### Outward shift of the neighbours and defect formation energy of phosphorus vacancies

Collected below are 9 phosphorus vacancies and their outward shift of the neighbours and defect formation energy, each value the result of a PET-OMat-S calculation in UPET.

| crystal | crystal structure | defect | mean outward shift of neighbours (Å) | defect formation energy (eV) |
|---|---|---|---|---|
| B3SbP2 | P3m1 | P vacancy (site 1 of 2), cell of 23 atoms | 0.72 | 4.163 |
| Al6P5N | P31m | P vacancy (site 1 of 2), cell of 35 atoms | −0.07 | 3.232 |
| Al6AsP5 | Pm | P vacancy (site 3 of 5), cell of 23 atoms | −0.07 | 3.876 |
| Ga3InP4 | R3m | P vacancy (site 1 of 4), cell of 31 atoms | −0.09 | 3.062 |
| Al2Ga3AsP4 | Cm | P vacancy (site 3 of 4), cell of 29 atoms | −0.11 | 3.629 |
| Al2Ga3P5 | R3m | P vacancy (site 2 of 5), cell of 29 atoms | −0.12 | 3.851 |
| GaInP2 | R3m | P vacancy (next to 1 Ga and 3 In), cell of 27 atoms | −0.17 | 1.722 |
| NiAsP | Pca2_1 | P vacancy, cell of 23 atoms | −0.17 | 1.905 |
| CaGa2P2 | P6_3/mmc | P vacancy, cell of 29 atoms | −0.22 | 2.598 |

As a rule, outward shift of the neighbours and defect formation energy rise together in this table. The tendency has exceptions, among them the P vacancy in Al6P5N and the P vacancy in Al2Ga3P5. Although the outward shift of the neighbours of the P vacancy in Al6P5N is larger, at −0.07 Å against −0.12 Å, its defect formation energy is lower: 3.232 eV against 3.851 eV. The 5 crystals that contain gallium have a mean outward shift of the neighbours of −0.14 Å, the others one of 0.10 Å. Looking at outward shift of the neighbours alone, the P vacancy in B3SbP2 leads with 0.72 Å, and the P vacancy in CaGa2P2 trails with −0.22 Å. In these figures, the defects carry no charge, and atoms are exchanged with the pure elements.